For 7 crystals of space group P6_3/mmc, the table gives minimum direct gaps as calculated with LDA in Quantum ESPRESSO 7.5. The crystal structures come from an earlier relaxation with r2SCAN. The formula alone fixes the mean atomic mass, so it is not a result of the calculations.

| crystal | minimum direct gap (eV) | mean atomic mass (u) |
|---|---|---|
| AlCuSe2 | 1.076 | 62.12 |
| SnO2 | 1.517 | 50.24 |
| Na3Sb | 0.341 | 47.68 |
| ScZn4AlO7 | 1.868 | 34.27 |
| AlCuO2 | 2.494 | 30.63 |
| SiO2 | 5.322 | 20.03 |
| LiO | 2.122 | 11.47 |

The minimum direct gap is largest for SiO2 and smallest for Na3Sb, at 5.322 eV and 0.341 eV. Mean atomic mass and minimum direct gap tend to move in opposite directions, a higher mean atomic mass mostly paired with a smaller minimum direct gap. Against this tendency, AlCuSe2 has a higher mean atomic mass than Na3Sb (62.12 u against 47.68 u) and yet a larger minimum direct gap (1.076 eV against 0.341 eV).